The following values of effective hole mass, mean nearest-neighbour distance, band gap and density for 12 crystals that contain carbon are calculated, not measured. The calculations used LDA as implemented in Quantum ESPRESSO.

<table>
<tr><th>crystal</th><th>hole mass (mₑ)</th><th>mean nearest-neighbour distance (Å)</th><th>band gap (eV)</th><th>density (g/cm³)</th></tr>
<tr><td>Al2CS (P3m1)</td><td>0.55</td><td>2.02</td><td>1.55</td><td>2.7</td></tr>
<tr><td>ZrSiC2 (R3m)</td><td>0.74</td><td>1.96</td><td>0.91</td><td>4.6</td></tr>
<tr><td>ZrSiC2 (P6_3mc)</td><td>0.18</td><td>1.94</td><td>0.61</td><td>4.6</td></tr>
<tr><td>HfSi5C6 (P3m1)</td><td>0.84</td><td>1.90</td><td>0.98</td><td>4.9</td></tr>
<tr><td>Si5C7 (P1)</td><td>0.36</td><td>1.71</td><td>0.83</td><td>3.5</td></tr>
<tr><td>SrCN2 (R-3m)</td><td>0.83</td><td>1.56</td><td>3.03</td><td>3.3</td></tr>
<tr><td>Li2CN2 (I4/mmm)</td><td>1.04</td><td>1.54</td><td>3.44</td><td>1.6</td></tr>
<tr><td>ZrCO4 (I4_1/amd)</td><td>2.12</td><td>1.51</td><td>4.27</td><td>5.1</td></tr>
<tr><td>SrCaC2O6 (R-3)</td><td>2.39</td><td>1.51</td><td>4.94</td><td>3.3</td></tr>
<tr><td>MgCO3 (R-3c)</td><td>2.84</td><td>1.44</td><td>5.02</td><td>3.1</td></tr>
<tr><td>CO2 (I-42d)</td><td>1.60</td><td>1.38</td><td>7.56</td><td>3.3</td></tr>
<tr><td>CO2 (P4_12_12)</td><td>1.37</td><td>1.36</td><td>6.54</td><td>3.4</td></tr>
</table>

Where the effective hole mass is larger, the band gap is usually larger too, although the relation is not strict. ZrCO4 does not follow this pattern: its effective hole mass is larger than that of CO2 (P4_12_12) (2.12 mₑ against 1.37 mₑ), yet its band gap is smaller (4.27 eV against 6.54 eV). Averaged over the 5 crystals that contain oxygen, the effective hole mass is 2.06 mₑ, compared with 0.65 mₑ for the others.

Measured volumes are generally a little larger than those from LDA, so measured densities tend to be slightly lower.